## Density of states near the Fermi level, maximum atomic spin moment and degree of spin polarisation near the Fermi level across crystals that contain niobium

The table below lists the density of states near the Fermi level, maximum atomic spin moment and degree of spin polarisation near the Fermi level of 15 crystals that contain niobium, all calculated with LDA in SIESTA 5.4.2. The crystal structures were relaxed beforehand with PBEsol, not with the method used for these values.

| crystal | structure | DOS within 0.2 eV of the Fermi level (states/eV per atom) | max. spin moment of an atom (μB) | degree of spin polarisation (%) |
|---|---|---|---|---|
| Nb2Cr2C3 | I4/mmm | 0.9 | 0.22 | 9.41 |
| NbVSe4 | Cmmm | 0.7 | 0.26 | 11.44 |
| TiNbO4 | P4/mmm | 0.7 | 0.45 | 70.18 |
| NbMn | Cmmm | 1.1 | 0.53 | 29.21 |
| Nb4Co4NiRu | P4/mmm | 1.3 | 0.60 | 0.85 |
| TiNb2O6 | P-3m1 | 0.7 | 0.61 | 65.75 |
| NbFeCoSi | F-43m | 0.4 | 1.02 | 64.13 |
| Nb4VN5 | I4/m | 0.6 | 1.08 | 28.29 |
| NbMnSi2 | Pmn2_1 | 0.6 | 1.16 | 0.12 |
| NbCrN2 | R-3m | 0.5 | 1.86 | 1.31 |
| TaNb2CrN4 | R-3m | 0.5 | 2.04 | 6.76 |
| TaNbCrN3 | P3m1 | 0.4 | 2.07 | 16.75 |
| NbCrS4 | Cmmm | 0.6 | 2.13 | 17.12 |
| NbFeCo3Cu3 | P-4m2 | 0.6 | 2.76 | 65.13 |
| NbFePb2O6 | P4/mmm | 0.3 | 2.80 | 48.40 |

In this set, NbFePb2O6 has the largest maximum atomic spin moment, 2.80 μB, and Nb2Cr2C3 the smallest, 0.22 μB. There is a general tendency for the density of states near the Fermi level to be lower when the maximum atomic spin moment is larger, but it is a tendency, not a strict rule. Compare NbCrS4 with NbFeCoSi. Although NbCrS4 has the larger maximum atomic spin moment, 2.13 μB against 1.02 μB, its density of states near the Fermi level of 0.6 states/eV per atom is higher than that of NbFeCoSi, 0.4 states/eV per atom. Likewise, Nb4Co4NiRu does not follow the pattern when compared with NbVSe4. Its maximum atomic spin moment is larger, at 0.60 μB against 0.26 μB, while its density of states near the Fermi level, at 1.3 states/eV per atom, is higher than that of NbVSe4, which is 0.7 states/eV per atom. With a maximum atomic spin moment of 0.60 μB for Nb4Co4NiRu and 0.61 μB for TiNb2O6, the two are close in that respect, yet the density of states near the Fermi level is quite different (1.3 states/eV per atom versus 0.7 states/eV per atom).